Here are 19 crystals of space group P2_1/m with their density and formation energy. The values come from PET-MAD-S 1.6+D3(BJ) calculations run in UPET. Mean atomic mass is just worked out from the formula, so it isn't a computed result like the other columns.

```
crystal    density (g/cm³)  formation energy (eV/atom)  mean atomic mass (u)
SiH9C3Cl              1.20                      -0.357                   7.8
SnH9C3Cl              2.00                      -0.233                  14.2
Si2GeN4               4.02                      -0.985                  26.4
ZrSi2N4               3.91                      -1.348                  29.1
InB3P2N2              3.52                      -0.055                  29.7
Ge2SiN4               4.72                      -0.609                  32.8
Sc2InN3               5.88                      -1.538                  41.1
HfSi2N4               5.67                      -1.391                  41.5
HfTiN2Cl2             4.99                      -2.007                  54.2
Mo2SeS3               5.48                      -0.990                  61.2
Mo2TeS3               5.76                      -0.849                  69.3
Hf2GeN4               7.93                      -1.214                  69.4
SnSeS                 5.18                      -0.514                  76.6
HfS2                  6.85                      -1.848                  80.9
In2SeS                5.64                      -0.695                  85.2
W2SeS3                8.03                      -0.913                  90.5
MgCdI4                4.44                      -1.175                 107.4
MgHgI4                5.06                      -1.004                 122.1
BiSbTe3               6.96                      -0.224                 142.7
```

Crystals with a higher mean atomic mass mostly have a higher density as well, though not in every case. It doesn't hold for MgCdI4 and Sc2InN3. With 107.4 u against 41.1 u, MgCdI4 has the higher mean atomic mass of the two, yet its density (4.44 g/cm³) is lower than that of Sc2InN3 (5.88 g/cm³). For MgCdI4 the atoms are heavier than for Sc2InN3, but the volume per atom is larger as well (40.15 Å³ against 11.60 Å³). Density is the ratio of mass to volume, and here the volume wins, so MgCdI4 ends up less dense. The mean density is 2.73 g/cm³ among the 3 crystals that contain chlorine and 5.57 g/cm³ among the remaining ones. W2SeS3 has the highest density in the table (8.03 g/cm³), and SiH9C3Cl has the lowest density (1.20 g/cm³).